### Computed net spin moment per atom and band gap for crystals that contain chromium

Using PBEsol in SIESTA 5.4.2, we calculated the net spin moment per atom and band gap of 9 crystals that contain chromium, and the results are listed below. The geometries come from an earlier relaxation with r2SCAN.

| crystal | structure | net moment per atom (μB) | band gap (eV) |
|---|---|---|---|
| CrO | P4_2/mmc | 0.0 | 0.6 |
| MnCr2O4 | spinel | 0.1 | 1.2 |
| V2CrRh5 | Amm2 | 0.3 | 0.0 |
| TiCrSiC3 | P3m1 | 0.3 | 0.0 |
| Ti2Cr2CuAgS8 | Imm2 | 0.4 | 0.0 |
| NbCrO4 | I-4m2 | 0.5 | 0.0 |
| MgCr2S4 | spinel | 0.9 | 0.9 |
| Cr2CdS4 | spinel | 0.9 | 0.4 |
| MnCr2S4 | spinel | 1.6 | 0.3 |

At the top end of the net spin moment per atom range sits MnCr2S4 with 1.6 μB, and at the bottom end sits CrO with 0.0 μB. There is no obvious link between net spin moment per atom and band gap among these crystals. On average, the net spin moment per atom is 1.0 μB for the 4 crystals that contain sulfur, and 0.2 μB for the others.

PBEsol generally gives band gaps below the measured ones.